### Table of minimum direct gaps for crystals that contain silicon

With PySCF, the minimum direct gaps were computed at the WC level for 13 crystals that contain silicon, which are collected in the following table. The geometries are those obtained from an earlier relaxation with PBE. The mean atomic mass listed in the table follows from the formula of each crystal rather than from the computed results.

| crystal | structure | minimum direct gap (eV) | mean atomic mass (u) |
|---|---|---|---|
| SiSn | zinc blende | 0.57 | 73.4 |
| K2CdSiSe4 | I-4 | 1.92 | 66.8 |
| SiGe | wurtzite | 0.33 | 50.4 |
| SiGe | Pmm2 | 0.56 | 50.4 |
| SiGe | zinc blende | 1.45 | 50.4 |
| Si6GeSn | P-42m | 0.15 | 45.0 |
| SiSnC2 | P6_3mc | 2.35 | 42.7 |
| Si7Ge3 | Cm | 0.79 | 41.4 |
| ZrSiO4 | F-43m | 5.17 | 30.6 |
| SiGeO4 | F-43m | 4.03 | 27.5 |
| Si3GeO8 | C2 | 4.67 | 23.7 |
| SiO2 | C2 | 6.24 | 20.0 |
| SiO2 | P6_422 | 6.29 | 20.0 |

Among the listed crystals, the minimum direct gap of SiO2 (P6_422) is largest and that of Si6GeSn is smallest, with 6.29 eV and 0.15 eV respectively. Crystals with a larger minimum direct gap tend to have a lower mean atomic mass. One deviation is found for K2CdSiSe4 and Si6GeSn. The minimum direct gap is 1.92 eV for K2CdSiSe4 and 0.15 eV for Si6GeSn, while the mean atomic mass is 66.8 u and 45.0 u, so the mean atomic mass of K2CdSiSe4 is higher despite its larger minimum direct gap. Although the minimum direct gap is almost equal for SiSn and SiGe (Pmm2), at 0.57 eV and 0.56 eV, the mean atomic mass differs markedly: 73.4 u for SiSn against 50.4 u for SiGe (Pmm2). The 5 crystals that contain oxygen have a mean minimum direct gap of 5.28 eV, the remaining ones a mean of 1.01 eV.